# The elastic constant C33, volume per atom, minimum optical phonon frequency and Young's modulus of crystals that contain niobium as calculated

Listed here are the elastic constant C33, volume per atom, minimum optical phonon frequency and Young's modulus of 11 crystals that contain niobium, each value calculated with SevenNet-0 in SevenNet.

| crystal | structure | C33 (GPa) | volume per atom (Å³) | min. optical phonon at Γ (cm⁻¹) | Young's modulus (GPa) |
|---|---|---|---|---|---|
| Li2NbVO6 | R3 | 167.1 | 10.520 | 127 | 51.99 |
| ZrNbSi2O8 | I-4m2 | 385.3 | 11.125 | 126 | 200.67 |
| TaNbN | P3m1 | 432.4 | 13.743 | 124 | 214.34 |
| TaNbCo6 | P4/mmm | 279.5 | 12.099 | 98 | 170.48 |
| HfTa2Nb2C5 | R3m | 428.2 | 11.566 | 73 | 349.86 |
| ZrNbCrN3 | I4mm | 589.1 | 10.733 | 73 | 257.65 |
| Li2Ta3NbAg2O12 | R3 | 187.6 | 11.989 | 63 | 116.81 |
| NbIr6Mo | P-6m2 | 423.4 | 15.007 | 60 | 206.57 |
| TaNbCo4 | P-6m2 | 302.0 | 12.759 | 37 | 141.88 |
| Ti2Ta2NbIr5 | P4/mmm | 344.9 | 15.796 | 31 | 118.31 |
| TaNbCo2 | P4/mmm | 217.2 | 14.749 | 11 | 54.96 |

The minimum optical phonon frequency ranges from 11 cm⁻¹ for TaNbCo2 to 127 cm⁻¹ for Li2NbVO6. I find that a higher minimum optical phonon frequency usually goes with a smaller volume per atom here. I note TaNbN and Li2Ta3NbAg2O12 as one departure from the rule. The minimum optical phonon frequency of TaNbN (124 cm⁻¹) is higher than that of Li2Ta3NbAg2O12 (63 cm⁻¹), and still its volume per atom, 13.743 Å³, is larger than 11.989 Å³.